A look at lattice parameter a, Poisson's ratio and bulk modulus in crystals with the cubic Laves structure

For 16 crystals with the cubic Laves structure, the lattice parameter a, Poisson's ratio and bulk modulus shown below come from calculations with MACE-MPA-0, run in MACE.

| crystal | a (Å) | Poisson's ratio | bulk modulus (GPa) |
|---|---|---|---|
| ThIr2 | 7.709 | 0.40 | 211 |
| V2Mo | 6.984 | 0.34 | 211 |
| TiMo2 | 7.370 | 0.34 | 207 |
| TaFe2 | 6.821 | 0.36 | 198 |
| ZrCr2 | 7.170 | 0.41 | 189 |
| ThRu2 | 7.684 | 0.47 | 177 |
| ZrMo2 | 7.605 | 0.33 | 167 |
| NbZn2 | 7.141 | 0.29 | 148 |
| TiZn2 | 7.129 | 0.28 | 121 |
| HfZn2 | 7.333 | 0.26 | 106 |
| ScAl2 | 7.599 | 0.21 | 98 |
| ZrZn2 | 7.372 | 0.28 | 97 |
| Mg2Hf | 8.018 | 0.28 | 74 |
| KAs2 | 8.346 | 0.33 | 52 |
| LuMg2 | 8.443 | 0.25 | 41 |
| CsHg2 | 9.768 | 0.33 | 7 |

ThRu2 tops the list for Poisson's ratio with 0.47, while ScAl2 comes last with 0.21. Where the Poisson's ratio is higher, the bulk modulus is mostly higher too.

Not every pair fits. With a Poisson's ratio of 0.33, CsHg2 is ahead of HfZn2 at 0.26, but its bulk modulus of 7 GPa is lower than the 106 GPa of HfZn2. The comparison of ThRu2 with V2Mo runs against the trend as well. Although ThRu2 has the higher Poisson's ratio (0.47 versus 0.34), the bulk modulus of ThRu2, at 177 GPa, is lower than the 211 GPa found for V2Mo. On average, the Poisson's ratio comes to 0.28 for the 4 crystals that contain zinc, and to 0.34 for the rest.